### Table of band gap, volume per atom and density of states near the Fermi level for crystals that contain oxygen

This table lists the band gap, volume per atom and density of states near the Fermi level of 8 crystals that contain oxygen, calculated with r2SCAN in GPAW 26.7.0.

```
crystal             band gap (eV)  volume per atom (Å³)  DOS within 0.2 eV of the Fermi level (states/eV per atom)
GeO2 (fluorite)              0.00                  8.90                                                      0.009
ZnO (CsCl type)              0.00                  9.30                                                      0.048
WCO (C2/m)                   0.00                  9.42                                                      0.344
MgCuO2 (R3m)                 0.00                 11.61                                                      0.703
Sr2TiIrO6 (P4/mmm)           0.00                 12.10                                                      0.362
ZrO (P-62m)                  0.00                 12.82                                                      0.029
Ba2TiRuO6 (P4/mmm)           0.00                 12.89                                                      0.145
TaRuPb2O6 (P4/mmm)           0.00                 12.91                                                      0.211
```

In this table, the volume per atom and the density of states near the Fermi level don't seem to be related in any clear way. ZnO and WCO nearly match in volume per atom (9.30 Å³ and 9.42 Å³), while their values of density of states near the Fermi level, 0.048 states/eV per atom and 0.344 states/eV per atom, are clearly apart. Among these, TaRuPb2O6 has the largest volume per atom (12.91 Å³) and GeO2 has the smallest volume per atom (8.90 Å³). Some of these crystals exist only on paper, and calculations of this kind can't say whether all of them can be made.